## Calculated band gaps of crystals of space group Fd-3m that contain oxygen

The table holds calculated band gaps of 7 crystals of space group Fd-3m that contain oxygen. Method: r2SCAN. Program: VASP 6.6.1. Before these calculations, the structures had been relaxed with PBEsol. Unlike the other values, the mean atomic mass is fixed by the formula.

| crystal | mean atomic mass (u) | band gap (eV) |
|---|---|---|
| Lu2Sn2O7 | 63.58 | 3.414 |
| La2Ti2O7 | 44.14 | 3.325 |
| Cd2Os2O7 | 65.21 | 0.000 |
| Ta2Zn2O7 | 54.97 | 2.368 |
| La2Hf2O7 | 67.89 | 4.923 |
| La2Zr2O7 | 52.02 | 4.453 |
| RbGaO2 | 46.80 | 3.313 |

No clear link between the band gap and the mean atomic mass appears here. The mean band gap is 4.234 eV for the 3 crystals that contain lanthanum. It is 2.274 eV for the rest.